**Point defects in crystals that contain bismuth: maximum shift of a host atom, outward shift of the neighbours and maximum gap near the Fermi level**

The table lists the maximum shift of a host atom, outward shift of the neighbours and maximum gap near the Fermi level of 8 point defects in crystals that contain bismuth, calculated with PBE+D3(BJ) in VASP.

```
crystal      crystal structure                                             defect  max. shift of a host atom (Å)  mean outward shift of neighbours (Å)  max. gap near the Fermi level (eV)
BiSBr                     Pnma                        S vacancy, cell of 23 atoms                          0.501                                 -0.19                                 1.5
Bi2Te2Se                   R3m        Bi vacancy (next to 6 Te), cell of 34 atoms                          0.156                                 -0.10                                 0.6
Bi2Sb2Se3S3                R3m         Se vacancy (site 2 of 3), cell of 29 atoms                          0.381                                 -0.18                                 0.4
BiSbSe3                    R3m        Se vacancy (next to 3 Sb), cell of 34 atoms                          0.122                                 -0.11                                 0.4
PbBi4Te7                 P-3m1  Bi-on-Te antisite (site 3 of 4), cell of 36 atoms                          0.069                                 -0.07                                 0.3
BiSb3Te3S3                  Cm         S vacancy (next to 2 Bi), cell of 29 atoms                          0.145                                 -0.14                                 0.2
BiSb3Te6                   R3m         Te vacancy (site 3 of 6), cell of 29 atoms                          0.387                                 -0.17                                 0.2
BiSb3Te4Se2                 Cm         Te vacancy (site 1 of 4), cell of 29 atoms                          0.339                                 -0.18                                 0.2
```

- Of all entries, the maximum shift of a host atom is largest for the S vacancy in BiSBr, at 0.501 Å, and smallest for the Bi-on-Te antisite in PbBi4Te7, at 0.069 Å.
- A larger maximum shift of a host atom mostly goes with a smaller outward shift of the neighbours.
- The Te vacancy in BiSb3Te6 and the Te vacancy in BiSb3Te4Se2 do not follow this: the Te vacancy in BiSb3Te6 has the larger maximum shift of a host atom (0.387 Å against 0.339 Å), but its outward shift of the neighbours is larger (-0.17 Å against -0.18 Å).